Calculated electron affinity and minimum direct gap of films that contain tellurium

The table below lists the calculated electron affinity and minimum direct gap of 6 films that contain tellurium. All values were obtained with PBEsol in VASP 6.6.1. Before these calculations, the structures had been relaxed with LDA.

```
crystal          crystal structure                     film  electron affinity (eV)  minimum direct gap (eV)
ScIn3Te4(100)                I-42m                   12.4 Å                    4.59                     0.52
Hg2TeSe(11-20)                P3m1                    8.8 Å                    4.36                     0.80
Cd3TeSe2(10-10)                  –  11 Å, Te at the surface                    4.24                     0.77
Bi3SbTe4S2(010)                 Cm                    8.5 Å                    4.22                     0.52
AlAgTe2(110)                 I-42d                   11.0 Å                    4.01                     1.50
Cd2TeSe(11-20)                P3m1                    8.8 Å                    3.94                     1.60
```

The minimum direct gap and the electron affinity largely run against each other, so a larger minimum direct gap mostly comes with a smaller electron affinity. Compare Hg2TeSe(11-20) with Bi3SbTe4S2(010). The minimum direct gap is larger for Hg2TeSe(11-20) (0.80 eV against 0.52 eV), but the electron affinity of Hg2TeSe(11-20) is larger (4.36 eV against 4.22 eV).